# Formation energy, mean nearest-neighbour distance and density of crystals of space group P4mm

The table lists the formation energy, mean nearest-neighbour distance and density of 12 crystals of space group P4mm, calculated with PET-MAD-S 1.6 in UPET.

| crystal | formation energy (eV/atom) | mean nearest-neighbour distance (Å) | density (g/cm³) |
|---|---|---|---|
| Cs2BrCl | −2.198 | 3.64 | 4.2 |
| Rb2BrCl | −2.141 | 3.48 | 3.6 |
| K2BrCl | −2.120 | 3.34 | 2.8 |
| Cs2Na2TeS | −1.266 | 3.18 | 3.7 |
| MgSn2Pb2Te5 | −0.271 | 3.09 | 6.9 |
| ZnSn2Pb3Te6 | −0.358 | 3.05 | 7.2 |
| CsSrBrCl2 | −2.558 | 3.05 | 3.2 |
| Zn4SnTe4Se | −0.055 | 2.77 | 5.8 |
| BaCd2AsP | −0.654 | 2.77 | 5.2 |
| CaHfSb2S2 | −1.141 | 2.71 | 6.3 |
| Ti2CuAg | −0.083 | 2.68 | 7.1 |
| W2Mo2Si7Ge | −0.330 | 2.58 | 8.5 |

The formation energy ranges from −2.558 eV/atom for CsSrBrCl2 to −0.055 eV/atom for Zn4SnTe4Se. A higher formation energy mostly goes with a higher density.

Zn4SnTe4Se runs against this: its formation energy is higher than that of ZnSn2Pb3Te6 (−0.055 eV/atom against −0.358 eV/atom), yet its density is lower (5.8 g/cm³ against 7.2 g/cm³). The tendency also fails for K2BrCl compared with Cs2BrCl. Although K2BrCl has a higher formation energy, −2.120 eV/atom against −2.198 eV/atom, its density is lower: 2.8 g/cm³ against 4.2 g/cm³. For the 4 crystals that contain chlorine, the mean formation energy comes to −2.254 eV/atom. For the others it comes to −0.520 eV/atom.